What follows is a table of 12 crystals of space group P3m1. The densities of states near the Fermi level in it were calculated at the LDA level with GPAW. The crystal structures were relaxed beforehand with rev-vdW-DF2, not with the method used for these values. The mean atomic mass column needs no calculation at all, since the formula fixes it.

```
crystal,mean atomic mass (u),DOS within 0.2 eV of the Fermi level (states/eV per atom)
Pt3SeS5,92,0.073
Si3GeSn2C4,44,0.157
HfWSe2S2,97,0.170
HfMoSnSe6,96,0.249
InBSbN,65,0.298
HfSi3Ge2C2,54,0.343
VWTe3Se,116,0.417
ReWTe3S,131,0.552
WSnTe2S2,104,0.557
NbMoTe2Se2,100,0.576
PtMoTeSe3,109,0.581
TaReTeSe3,122,0.833
```

If you sort by density of states near the Fermi level, TaReTeSe3 comes out on top with 0.833 states/eV per atom and Pt3SeS5 at the bottom with 0.073 states/eV per atom. Looking down the columns, crystals with a higher density of states near the Fermi level usually also show a higher mean atomic mass. HfSi3Ge2C2 and HfWSe2S2 go against the trend. The density of states near the Fermi level is higher for HfSi3Ge2C2 (0.343 states/eV per atom versus 0.170 states/eV per atom), but the mean atomic mass of HfSi3Ge2C2 (54 u) is lower than that of HfWSe2S2 (97 u).